The values in the table are not measured but calculated: net spin moment per atom, density of states near the Fermi level and degree of spin polarisation near the Fermi level for 12 crystals that contain nickel, obtained with AM05 in SIESTA 5.4.2. The structures were not relaxed with the same method: that step was done earlier with PBEsol.

<table>
<tr><th>crystal</th><th>net moment per atom (μB)</th><th>DOS within 0.2 eV of the Fermi level (states/eV per atom)</th><th>degree of spin polarisation (%)</th></tr>
<tr><td>Fe2Ni3Pt3 (P4mm)</td><td>1.140</td><td>0.89</td><td>56</td></tr>
<tr><td>CoNi8 (I4/mmm)</td><td>0.742</td><td>1.39</td><td>76</td></tr>
<tr><td>Fe3Ni2 (C2/m)</td><td>1.764</td><td>1.14</td><td>46</td></tr>
<tr><td>ZnCo3Ni3Pd (P4mm)</td><td>0.860</td><td>1.21</td><td>71</td></tr>
<tr><td>CoNiMo2Si2 (R-3m)</td><td>0.198</td><td>1.09</td><td>16</td></tr>
<tr><td>Fe5Ni (Cmmm)</td><td>1.952</td><td>1.04</td><td>14</td></tr>
<tr><td>CoNi4Cu5 (P-6m2)</td><td>0.172</td><td>0.94</td><td>25</td></tr>
<tr><td>MnCo3Ni (R3m)</td><td>0.786</td><td>1.38</td><td>20</td></tr>
<tr><td>Ni7Cu (Fm-3m)</td><td>0.485</td><td>1.44</td><td>74</td></tr>
<tr><td>Ni7Pd (Fm-3m)</td><td>0.606</td><td>1.66</td><td>80</td></tr>
<tr><td>CoNi7 (Fm-3m)</td><td>0.749</td><td>1.56</td><td>80</td></tr>
<tr><td>MnFeNi6 (Fm-3m)</td><td>1.210</td><td>0.82</td><td>27</td></tr>
</table>

If we order the crystals by degree of spin polarisation near the Fermi level, the density of states near the Fermi level mostly increases along the list as well. Check Fe2Ni3Pt3 and MnCo3Ni for yourself. Fe2Ni3Pt3 has the higher degree of spin polarisation near the Fermi level (56 %, against 20 % for MnCo3Ni), yet its density of states near the Fermi level (0.89 states/eV per atom) is lower than that of MnCo3Ni (1.38 states/eV per atom).